Computed density, volume per atom and band gap for a set of crystals of space group P-4m2 that contain phosphorus

Listed below are 8 crystals of space group P-4m2 that contain phosphorus together with their density, volume per atom and band gap, as calculated with PBE in the unnamed code. Only the mean atomic mass is not a calculated quantity here. It is determined by the chemical formula.

```
crystal  mean atomic mass (u)  density (g/cm³)  volume per atom (Å³)  band gap (eV)
Al5P2                   28.12              2.3                 20.67           0.00
SiP5                    30.49              2.5                 20.37           0.00
AsP2                    45.62              3.0                 25.43           0.00
Ga5InP6                 54.11              4.1                 21.74           1.24
Ga4AsP3                 55.84              4.3                 21.54           1.16
Sb2P3H                  56.24              3.8                 24.84           0.00
Ga3AsP2                 57.67              4.4                 21.77           1.01
Ga4As3P                 66.83              4.8                 22.96           0.47
```

Crystals with a higher density mostly show a larger band gap too, even if a few do not follow this pattern. One exception is Ga4As3P: its density of 4.8 g/cm³ is higher than that of Ga5InP6 (4.1 g/cm³), but its band gap, 0.47 eV, is smaller than the 1.24 eV of Ga5InP6. A useful split is between the 4 crystals that contain gallium and the others. The mean band gap is 0.97 eV for the former and 0.00 eV for the latter. Newcomers should be aware that PBE usually gives band gaps that are smaller than measured values.